The table lists the longitudinal speed of sound and bulk modulus of 15 crystals that contain manganese, calculated at the PET-OMat-S level with UPET 0.3.1. The mean atomic mass listed in the table is derived from the composition rather than from the calculations.

| crystal | mean atomic mass (u) | longitudinal speed of sound (km/s) | bulk modulus (GPa) |
|---|---|---|---|
| MnFeB8 (C2/m) | 19.7 | 11.1 | 265 |
| Mn3SO6 (R3) | 29.3 | 6.7 | 131 |
| Zr2MnMoB8 (Pmmm) | 35.0 | 8.9 | 248 |
| Ca2Mn2N (P4/mmm) | 40.8 | 4.7 | 43 |
| ScMn2S3 (Immm) | 41.8 | 5.9 | 82 |
| Mn2GaCo4Si (P4/nmm) | 55.4 | 6.4 | 200 |
| MnFe2 (Fmmm) | 55.5 | 5.8 | 168 |
| MnFe3 (C2/m) | 55.6 | 4.3 | 72 |
| Mn2FeNi (P4mm) | 56.1 | 5.0 | 108 |
| MnFeNiPd (Pmmm) | 69.0 | 4.3 | 90 |
| Mn4SbAs3 (P-6m2) | 70.8 | 3.8 | 51 |
| MnFeRh2 (Heusler) | 79.2 | 5.7 | 199 |
| MnNi5PtRu (Immm) | 80.6 | 5.2 | 185 |
| MnCoNiPt (P4/mmm) | 91.9 | 4.8 | 166 |
| Mn3CdTe4 (P-43m) | 98.5 | 3.3 | 37 |

The longitudinal speed of sound ranges from 3.3 km/s for Mn3CdTe4 to 11.1 km/s for MnFeB8. Crystals with a higher bulk modulus tend to have a higher longitudinal speed of sound. This tendency is not without exceptions. Although MnFeRh2 has the higher bulk modulus (199 GPa against 131 GPa for Mn3SO6), its longitudinal speed of sound of 5.7 km/s is lower than that of Mn3SO6, 6.7 km/s.